### Crystals that contain mercury: elastic constant C12, transverse speed of sound and longitudinal speed of sound

This table gives elastic constant C12, transverse speed of sound and longitudinal speed of sound for 10 crystals that contain mercury. They were computed in SevenNet at the SevenNet-0+D3(BJ) level.

```
crystal,structure,C12 (GPa),transverse speed of sound (km/s),longitudinal speed of sound (km/s)
In2HgS4,I-4,28,1.6,3.08
CdHg4S5,I-4m2,41,1.1,3.08
HgTe,zinc blende,37,0.9,2.49
HgSe,zinc blende,45,1.0,2.73
AlHgAsSe,R3m,41,1.7,3.63
HgS,zinc blende,51,1.0,2.91
CdHg4Te5,I-4m2,30,1.0,2.59
MgHgTe2,P3m1,36,1.2,2.97
CdHgTeS,P3m1,41,0.9,2.78
Hg3PBrO4,P2_13,34,0.8,2.27
```

Across the table, the longitudinal speed of sound tends to be higher in crystals whose transverse speed of sound is higher. CdHg4Te5 and CdHgTeS go against this tendency. The transverse speed of sound of CdHg4Te5 is higher (1.0 km/s against 0.9 km/s), yet its longitudinal speed of sound is lower: 2.59 km/s against 2.78 km/s. The transverse speed of sound is highest for AlHgAsSe (1.7 km/s) and lowest for Hg3PBrO4 (0.8 km/s).